**Ionisation energy, band gap and electron affinity computed for films with (10-10) faces that contain oxygen**

The ionisation energy, band gap and electron affinity given here for 10 films with (10-10) faces that contain oxygen are results of PBEsol calculations carried out with Quantum ESPRESSO.

| crystal | crystal structure | film | ionisation energy (eV) | band gap (eV) | electron affinity (eV) |
|---|---|---|---|---|---|
| BeO(10-10) | wurtzite | 18.7 Å | 7.131 | 5.78 | 1.3 |
| LaScO3(10-10) | P6_3/mmc | 6.5 Å | 5.646 | 3.59 | 2.1 |
| CaMgO2(10-10) | R-3m | 5.5 Å | 4.514 | 2.23 | 2.3 |
| BaZnO2(10-10) | P3_121 | 11.9 Å | 4.266 | 1.98 | 2.3 |
| MgO(10-10) | – | 14 Å, Mg at the surface | 5.482 | 2.91 | 2.6 |
| SrNiO3(10-10) | P6_3mc | 18.5 Å | 4.174 | 1.09 | 3.1 |
| ScAuO2(10-10) | P6_3/mmc | 13.9 Å | 5.150 | 1.87 | 3.3 |
| Mg4CdO5(10-10) | – | 14 Å, Cd at the surface | 5.513 | 1.51 | 4.0 |
| AlGaCu2O4(10-10) | P-3m1 | 7.6 Å | 4.930 | 0.90 | 4.0 |
| ZnO(10-10) | – | 8 Å, O at the surface | 5.867 | 1.01 | 4.9 |

A band gap of 5.78 eV is calculated for BeO(10-10), the largest value in the table. The smallest, 0.90 eV, belongs to AlGaCu2O4(10-10). Where the electron affinity is larger, the band gap is usually smaller. MgO(10-10) does not follow this tendency. Compared with BaZnO2(10-10), it has the larger electron affinity (2.6 eV against 2.3 eV), but the larger band gap (2.91 eV against 1.98 eV).